# Calculated effective electron mass and mean nearest-neighbour distance of crystals of space group Pm

In the table that follows, 12 crystals of space group Pm are listed together with their effective electron mass and mean nearest-neighbour distance. These values were not measured but calculated, with PBEsol in VASP 6.6.1.

| crystal | electron mass (mₑ) | mean nearest-neighbour distance (Å) |
|---|---|---|
| Mg2Zn4Ga3InO12 | 0.198 | 1.956 |
| Al2BiSb | 0.029 | 2.691 |
| Ca2BrCl3 | 0.799 | 2.745 |
| TiSi2SnO8 | 1.099 | 1.845 |
| Rb4ZnHgCl8 | 0.761 | 2.631 |
| YSc4Al3N8 | 0.280 | 2.141 |
| SiSn5N8 | 0.157 | 1.949 |
| NaLiH2S2 | 0.476 | 1.779 |
| Na2H2SO | 0.389 | 1.550 |
| ZnAl6SiN8 | 0.330 | 1.848 |
| Y7InO12 | 0.851 | 2.219 |
| YAl3Ga3InN8 | 0.224 | 1.942 |

Across these crystals, the mean nearest-neighbour distance did not follow the effective electron mass in any recognisable way. Among the crystals of the table, Ca2BrCl3 had the largest mean nearest-neighbour distance, at 2.745 Å, and Na2H2SO the smallest, at 1.550 Å.